A table of crystals of three elements with Young's modulus, entropy at 298 K, Debye temperature and volume per atom

The table below has 7 crystals of three elements in it. The columns are Young's modulus, entropy at 298 K, Debye temperature and volume per atom. None of it is measured. It all comes from PBEsol runs in Quantum ESPRESSO 7.5.

```
crystal  structure  Young's modulus (GPa)  entropy at 298 K (J/(K·mol of atoms))  elastic Debye temperature (K)  volume per atom (Å³)
Ti2CN       P4/mmm                    510                                  13.10                         980.95                  9.57
ZrTi3N4      Pm-3m                    458                                  16.55                         849.79                 10.03
ZrTaC2      P4/mmm                    512                                  18.41                         651.14                 11.72
ZrHf3N4     P4/mmm                    424                                  21.32                         543.01                 11.47
LiIO3         P6_3                     66                                  21.60                         337.76                 12.73
Pb4SeS3      Pm-3m                     80                                  46.97                         221.97                 26.41
KNa3I4       Pm-3m                     20                                  51.37                         150.55                 35.67
```

- Now compare the volume per atom with the entropy at 298 K. A larger volume per atom mostly comes with a higher entropy at 298 K.
- The trend isn't perfect. Compare ZrTaC2 with ZrHf3N4. Volume per atom: 11.72 Å³ and 11.47 Å³. Entropy at 298 K: 18.41 J/(K·mol of atoms) and 21.32 J/(K·mol of atoms). So ZrTaC2 has the larger volume per atom, but its entropy at 298 K is lower.
- Average the volume per atom over the 3 crystals that contain nitrogen. You get 10.36 Å³. Over the rest, 21.63 Å³.